# Minimum direct gap and effective hole mass of crystals with the half-Heusler structure

For 10 crystals with the half-Heusler structure, minimum direct gap and effective hole mass were computed using WC in FLEUR, and the results are collected below. Before these calculations, all structures had been relaxed using r2SCAN.

| crystal | minimum direct gap (eV) | hole mass (mₑ) |
|---|---|---|
| TiInAu | 0.73 | 0.97 |
| HfInAu | 0.74 | 0.54 |
| VCoSi | 1.02 | 0.67 |
| TiNiSn | 1.20 | 0.92 |
| ScNiAs | 1.23 | 0.30 |
| NbFeP | 1.25 | 0.89 |
| NbFeBi | 1.27 | 0.94 |
| ScNiP | 1.34 | 0.32 |
| TaIrSi | 1.37 | 0.69 |
| TaIrSn | 1.52 | 0.70 |

For these entries, effective hole mass and minimum direct gap appear unrelated. Of all entries, TiInAu has the largest effective hole mass (0.97 mₑ) and ScNiAs the smallest (0.30 mₑ). Averaged over the 3 crystals that contain nickel, the effective hole mass is 0.51 mₑ, against 0.77 mₑ for the rest.